Results for crystals of three elements: minimum optical phonon frequency, effective electron mass and maximum zone-centre phonon frequency without LO shift

For 7 crystals of three elements, we calculated minimum optical phonon frequency, effective electron mass and maximum zone-centre phonon frequency without LO shift with HSE06 as implemented in the unnamed plane-wave code, and the results are collected below.

```
crystal	structure	min. optical phonon at Γ (cm⁻¹)	electron mass (mₑ)	max. phonon at Γ, no LO shift (cm⁻¹)
LuTaO4	Cmc2_1	70.00	1.575	938
HfCdN2	P3m1	66.65	0.250	673
Al2In3P5	R3m	44.75	0.364	452
MgAs2O6	C2/m	41.71	0.437	991
AlAgS2	P3m1	32.31	0.216	448
MgSb2O6	C2/m	-88.50	0.325	820
SiPb2O4	I4/mmm	-102.44	0.325	718
```

As a rule, crystals with a higher maximum zone-centre phonon frequency without LO shift here also have a larger effective electron mass, though not every pair follows it. The tendency does not hold for MgSb2O6 and Al2In3P5. The maximum zone-centre phonon frequency without LO shift is 820 cm⁻¹ for MgSb2O6 and 452 cm⁻¹ for Al2In3P5, while the effective electron mass is 0.325 mₑ and 0.364 mₑ respectively, so the effective electron mass of MgSb2O6 is smaller. The effective electron mass runs from 0.216 mₑ for AlAgS2 up to 1.575 mₑ for LuTaO4. Whenever you see a negative value among the phonon frequencies here, read it as an imaginary frequency. That is the sign that the structure is unstable in this form.